# Crystals that contain aluminium: band gaps

In this section we turn to 8 crystals that contain aluminium, whose band gaps were calculated with HSE06@PBE using GPAW 26.7.0 and are set out in the table below. All structures had first been relaxed with r2SCAN, and the present calculations were carried out on these relaxed structures. The mean atomic mass is listed alongside the calculated values, although it follows simply from the composition given by the formula.

```
crystal	band gap (eV)	mean atomic mass (u)
LaTa2AlS8 (C2)	1.6	65
YAlO3 (P6_3/mmc)	5.4	33
LaYAl2O6 (R32)	6.6	38
AlGaIn2S6 (P1)	2.5	52
YAlAs2 (P3m1)	1.5	66
Al2GaInO6 (R3)	5.0	33
Al3GaInSb5 (Cm)	1.2	87
SrAlGeH (P3m1)	1.2	47
```

Grouping the crystals shows a mean band gap of 5.7 eV for the 3 that contain oxygen, set against 1.6 eV for all the others. Comparing the band gap with the mean atomic mass, one finds that a larger band gap goes with a lower mean atomic mass in most of the table. The tendency does not hold everywhere. Compared with SrAlGeH, LaTa2AlS8 has the larger band gap (1.6 eV against 1.2 eV) but a mean atomic mass that is higher, 65 u against 47 u.

It should be kept in mind that such calculations say nothing about whether every one of these crystals can be made. Some exist only on paper.